Calculations with r2SCAN in the unnamed plane-wave code gave the volume per atom, density of states near the Fermi level and density of 9 crystals that contain mercury. The table shows the results. Whether every crystal here can be made is not shown by these calculations. Some have only been described on paper.

```
crystal             volume per atom (Å³)  DOS within 0.2 eV of the Fermi level (states/eV per atom)  density (g/cm³)
Cs2HgPBr6 (P4/mmm)                 33.40                                                        0.1            4.856
HgGeSnO (R3m)                      23.93                                                        0.1            7.077
Li2HgBi (F-43m)                    22.86                                                        0.6            7.689
KHg2 (Imma)                        31.54                                                        0.5            7.728
HgSe (P6_3/mmc)                    29.29                                                        0.2            7.923
HgPbF3 (R3c)                       17.43                                                        0.6            8.858
HgSe (rock salt)                   23.62                                                        0.5            9.826
CuHgAs (P4/nmm)                    18.50                                                        0.3           10.144
Mn2HgIr4Ge (R-3m)                  14.74                                                        0.5           16.225
```

The lowest density belongs to Cs2HgPBr6 (4.856 g/cm³). The highest belongs to Mn2HgIr4Ge (16.225 g/cm³). Crystals with a larger volume per atom mostly have a lower density. KHg2 and HgGeSnO break the pattern. The volume per atom is 31.54 Å³ for KHg2 and 23.93 Å³ for HgGeSnO. The density is 7.728 g/cm³ for KHg2 and 7.077 g/cm³ for HgGeSnO, so that of KHg2 is higher. KHg2 has the larger volume per atom, yet it is denser than HgGeSnO. Its atoms are heavier on average, at 146.8 u against 102.0 u. That accounts for the difference.